Calculated minimum optical phonon frequency, band gap and maximum zone-centre phonon frequency without LO shift of crystals that contain tungsten

For 6 crystals that contain tungsten, the minimum optical phonon frequency, band gap and maximum zone-centre phonon frequency without LO shift were calculated with PBE+D3(BJ) using the unnamed code, and the results are given in the following table.

```
crystal            min. optical phonon at Γ (cm⁻¹)  band gap (eV)  max. phonon at Γ, no LO shift (cm⁻¹)
Cu2WS4 (P-42m)                                  91           1.24                                449.51
WSe2 (P6_3/mmc)                                 26           0.87                                305.73
ReWTeS3 (P3m1)                                  25           0.00                                425.46
TaWAs2Cl2 (P-6m2)                               24           0.00                                299.71
W2SeS3 (P-3m1)                                  19           0.69                                432.55
WSnS4 (Pmma)                                    18           0.00                                385.82
```

On the whole, where the band gap was larger, the minimum optical phonon frequency was higher too. One exception was W2SeS3, whose band gap of 0.69 eV was larger than the 0.00 eV of ReWTeS3, while its minimum optical phonon frequency, 19 cm⁻¹, was lower than that of ReWTeS3, 25 cm⁻¹.